Crystals of space group Pmm2: volume per atom and density

The table below lists the volume per atom and density of 6 crystals of space group Pmm2, all calculated at the PBEsol level with VASP.

```
crystal       volume per atom (Å³)  density (g/cm³)
CrWN2                         9.06             12.1
Pd8SiGe3                     14.44             10.5
In2Cd3Pt3                    17.97             13.3
Y3SiGeF                      22.85              4.7
Cd2Sn2TeSe2S                 24.87              6.5
GaIn7As8                     27.53              5.6
```

Taken as a whole, the table shows the volume per atom decreasing as the density increases, albeit not in every case. Compare In2Cd3Pt3 with CrWN2: the density is higher for In2Cd3Pt3 (13.3 g/cm³, against 12.1 g/cm³), whereas the volume per atom is larger (17.97 Å³, against 9.06 Å³). The atoms of In2Cd3Pt3 are heavier on average than those of CrWN2, at 144.0 u against 66.0 u. That is why In2Cd3Pt3 is the denser of the two, even though its volume per atom is larger. No crystal in the table exceeds GaIn7As8 in volume per atom (27.53 Å³), and none falls below CrWN2 (9.06 Å³).